Exercise: density of states near the Fermi level and work function for a set of single layers

In the table, 12 single layers appear with their density of states near the Fermi level and work function. Each value was calculated with LDA in SIESTA. All crystal structures had been relaxed beforehand with rev-vdW-DF2.

<table>
<tr><th>crystal</th><th>DOS within 0.2 eV of the Fermi level (states/eV per atom)</th><th>work function (eV)</th></tr>
<tr><td>FeI2</td><td>1.29</td><td>5.033</td></tr>
<tr><td>CoSnCl6</td><td>0.82</td><td>6.441</td></tr>
<tr><td>TiMoTe4</td><td>0.72</td><td>5.310</td></tr>
<tr><td>VMoTe4</td><td>0.69</td><td>5.192</td></tr>
<tr><td>TiCl3</td><td>0.67</td><td>5.362</td></tr>
<tr><td>Fe2NiSe3</td><td>0.66</td><td>4.479</td></tr>
<tr><td>CrTe2</td><td>0.65</td><td>5.354</td></tr>
<tr><td>CrAsSe4</td><td>0.51</td><td>5.845</td></tr>
<tr><td>CrPt3Se8</td><td>0.50</td><td>5.681</td></tr>
<tr><td>MnPSe3</td><td>0.40</td><td>4.963</td></tr>
<tr><td>TaCrTe4</td><td>0.32</td><td>4.961</td></tr>
<tr><td>Ta2PdSe6</td><td>0.14</td><td>5.398</td></tr>
</table>

Comparing the columns for work function and density of states near the Fermi level revealed no clear tendency in either direction. In this set, the work function ranged from 4.479 eV for Fe2NiSe3 to 6.441 eV for CoSnCl6. For FeI2 and MnPSe3, the work function hardly differed (5.033 eV against 4.963 eV), yet the density of states near the Fermi level was 1.29 states/eV per atom for the first and 0.40 states/eV per atom for the second.